Crystals that contain nitrogen and their density and density of states near the Fermi level

The table below lists the density and density of states near the Fermi level of 12 crystals that contain nitrogen, all calculated with PBE in VASP.

```
crystal     structure  density (g/cm³)  DOS within 0.2 eV of the Fermi level (states/eV per atom)
Hf2WCN2          P3m1           13.942                                                       0.52
ScV2IN2         P-6m2            5.888                                                       0.76
Hf2TiNb2N5       I4mm           10.000                                                       0.37
ZrNb2WN4           Cm            9.695                                                       0.28
Co4N            Pm-3m            8.047                                                       1.35
Nb2Mo2CN3        P2/m            8.579                                                       0.28
SnPbSbN          P3m1            7.890                                                       0.31
Al2GaAs2N        P3m1            4.214                                                       0.08
Nb2WCN2          Amm2           10.466                                                       0.12
TaNb2CN2         Imm2           10.194                                                       0.32
TaV4CN4          P3m1            8.107                                                       0.43
Hf2CrN3        I4/mmm           11.320                                                       0.35
```

Of all the crystals listed, Co4N has the highest density of states near the Fermi level (1.35 states/eV per atom) and Al2GaAs2N the lowest (0.08 states/eV per atom). The density of states near the Fermi level and the density do not appear to be connected in any evident way here.